Here the calculated densities of states near the Fermi level are shown for 13 crystals that contain cobalt. The values come from PBE calculations carried out in FLEUR. The crystal structures used here were relaxed beforehand with PBEsol. The mean atomic mass is taken from the formula of each crystal and does not come from the calculations.

\begin{tabular}{lrrr}
\hline
crystal & structure & DOS within 0.2 eV of the Fermi level (states/eV per atom) & mean atomic mass (u) \\
\hline
Fe4Co5Ni & Cmmm & 0.928 & 58 \\
ZrCoSi2 & Pmn2\_1 & 0.445 & 52 \\
Al2Co & Cmcm & 0.477 & 38 \\
FeCoSi4 & R-3m & 0.586 & 38 \\
MnFeCoNi5 & Pmm2 & 0.760 & 58 \\
CoNiRuSi6 & P3m1 & 0.352 & 43 \\
Co5IrW2 & Amm2 & 0.723 & 107 \\
Co2Ni2Ag & R-3m & 1.216 & 69 \\
AlInCo6N2 & P4/mmm & 0.686 & 52 \\
TiTaNb2Co4 & Amm2 & 0.914 & 81 \\
Al3Co & Cu3Au type & 0.373 & 35 \\
HfCo & CsCl type & 1.001 & 119 \\
TiCo2IrSi4 & Pm & 0.707 & 59 \\
\hline
\end{tabular}

Across most of the table, the crystals with a higher density of states near the Fermi level are also the ones with a higher mean atomic mass. Co5IrW2 and Fe4Co5Ni are one counterexample. The density of states near the Fermi level of Fe4Co5Ni (0.928 states/eV per atom) is higher than that of Co5IrW2 (0.723 states/eV per atom), but the mean atomic mass of Fe4Co5Ni (58 u) is lower than that of Co5IrW2 (107 u). Among the crystals, 4 contain silicon. Their mean density of states near the Fermi level is 0.522 states/eV per atom, compared with 0.786 states/eV per atom for the remaining ones. The highest density of states near the Fermi level in the table belongs to Co2Ni2Ag (1.216 states/eV per atom), and the lowest to CoNiRuSi6 (0.352 states/eV per atom).